Computed band gaps of selected crystals that contain selenium

The table below lists the band gaps of 10 crystals that contain selenium, calculated with PBE in GPAW. Structural relaxation was done beforehand, with PBEsol. Note the mean atomic mass column: it comes straight from the formula rather than from the calculations. As is usual for PBE, the calculated band gaps are likely to be smaller than measured ones.

| crystal | mean atomic mass (u) | band gap (eV) |
|---|---|---|
| Cr3PtTe3Se (P3m1) | 101.6 | 0.00 |
| Sn4Pb6Te6SeS3 (C2) | 132.9 | 0.00 |
| NbSe2F (Amm2) | 67.5 | 0.00 |
| Cd6HgPbSe8 (Pm) | 107.1 | 0.34 |
| Zn4BeCdHg2Te4Se4 (Fmm2) | 100.7 | 0.47 |
| Ag2Se (Cmcm) | 98.2 | 0.47 |
| Sc2SeO2 (I4/mmm) | 40.2 | 1.16 |
| K2SnSe3 (P-1) | 72.3 | 1.69 |
| Mg3Zn2CdSe3S3 (P31m) | 54.1 | 1.83 |
| Mg6TeSe2S3 (Cm) | 44.0 | 2.07 |

Crystals with a larger band gap tend to have a lower mean atomic mass, although the trend is not perfect. Compare Zn4BeCdHg2Te4Se4 with NbSe2F: Zn4BeCdHg2Te4Se4 has the larger band gap (0.47 eV against 0.00 eV) but the higher mean atomic mass (100.7 u against 67.5 u).

Mg3Zn2CdSe3S3 and Sc2SeO2 also go against the trend. The band gap of Mg3Zn2CdSe3S3 is larger than that of Sc2SeO2 (1.83 eV and 1.16 eV respectively), but the mean atomic mass of Mg3Zn2CdSe3S3, at 54.1 u, is higher than the 40.2 u found for Sc2SeO2. The 3 crystals that contain sulfur have a mean band gap of 1.30 eV, compared with 0.59 eV for the others.